# Values of density and volume per atom in crystals of space group P-6m2

The density and volume per atom in this table rest on calculations with PBE in VASP 6.6.1 and cover 9 crystals of space group P-6m2. The formula of each crystal fixes its mean atomic mass, so this column is not a calculated result.

\begin{tabular}{lrrr}
\hline
crystal & density (g/cm³) & volume per atom (Å³) & mean atomic mass (u) \\
\hline
In2S & 4.26 & 34.02 & 87.2 \\
CuSn2 & 7.39 & 22.53 & 100.3 \\
Hf3S5 & 6.52 & 22.14 & 87.0 \\
Ti3PdSi & 4.39 & 21.03 & 55.6 \\
Li2Hg & 5.69 & 20.87 & 71.5 \\
Zr2BiN2 & 6.72 & 20.72 & 83.9 \\
PrMgH & 5.20 & 17.68 & 55.4 \\
MoSi3 & 5.02 & 14.89 & 45.1 \\
MgZr2O3 & 4.75 & 14.83 & 42.5 \\
\hline
\end{tabular}

Of all entries, In2S has the largest volume per atom (34.02 Å³) and MgZr2O3 the smallest volume per atom (14.83 Å³). As a rule, the volume per atom is larger where the mean atomic mass is higher, with some exceptions.

Compared with Ti3PdSi, Zr2BiN2 has a higher mean atomic mass (83.9 u against 55.6 u) and still a volume per atom that is smaller (20.72 Å³ against 21.03 Å³). In2S and Hf3S5 have nearly the same mean atomic mass (87.2 u and 87.0 u) but clearly different volumes per atom (34.02 Å³ and 22.14 Å³).